# The volume per atom, density of states near the Fermi level and density of crystals that contain silicon as calculated

This table holds calculated volume per atom, density of states near the Fermi level and density for 10 crystals that contain silicon. I ran the calculations in GPAW 26.7.0 at the WC level. The mean atomic mass is listed for reference and follows from the formula alone.

```
crystal       structure  volume per atom (Å³)  DOS within 0.2 eV of the Fermi level (states/eV per atom)  density (g/cm³)  mean atomic mass (u)
TaPtSi     half-Heusler                 17.65                                                       1.16           12.674                 134.7
Si3Sb4            P-43m                 27.17                                                       0.17            4.988                  81.6
Pd2Si             P-62m                 14.01                                                       0.21            9.518                  80.3
WMoSi2Ge2          Cmmm                 14.22                                                       0.15            9.367                  80.2
WSi2             I4/mmm                 13.47                                                       0.09            9.861                  80.0
Ta2CrSi6           C222                 13.65                                                       0.40            7.875                  64.7
ZrMoSi3Ge          Amm2                 15.15                                                       0.40            6.284                  57.3
Ni2SiGe          P2_1/m                 12.58                                                       0.27            7.196                  54.5
Nb2CrSi6           C222                 13.65                                                       0.42            5.493                  45.1
TiSi2              Fddd                 13.91                                                       0.37            4.141                  34.7
```

Of the crystals listed, TaPtSi has the highest density of states near the Fermi level (1.16 states/eV per atom) and WSi2 the lowest density of states near the Fermi level (0.09 states/eV per atom). Sorting the crystals by density of states near the Fermi level does not bring their mean atomic mass into any recognisable order.